Below you will find 15 crystals that contain selenium. Their band gaps were calculated with HSE06, and VASP was the program used. These calculations start from structures that had already been relaxed with rev-vdW-DF2. Only the mean atomic mass is not calculated here. It is simply derived from the formula of each crystal.

```
crystal,band gap (eV),mean atomic mass (u)
W2SeS3 (P3m1),1.50,90
HfSeS (P3m1),1.31,97
Mo4Te3Se4S (Pm),1.11,93
ZrPtSe4 (P2_1/m),1.01,100
W4Te2Se3S3 (P3m1),0.90,110
Cd2Bi2Se5 (P-3m1),0.90,115
Mo4Te6SeS (Pm),0.86,105
Pb2Bi2Se5 (P-3m1),0.85,136
Mo4Te2Se3S3 (P3m1),0.71,81
NbMoSe2S2 (P3m1),0.00,68
MoSe2 (P2_1/m),0.00,85
SnTeSe (P-3m1),0.00,108
Re4Te5SeS2 (Pm),0.00,127
HfW3Te2Se6 (P-6m2),0.00,122
HfWMo2Te7Se (Pm),0.00,127
```

Within this table, knowing the band gap of a crystal does not help to predict its mean atomic mass in any clear way. Compare Mo4Te6SeS and Pb2Bi2Se5: their band gap is nearly the same (0.86 eV and 0.85 eV), but their mean atomic mass differs clearly (105 u and 136 u).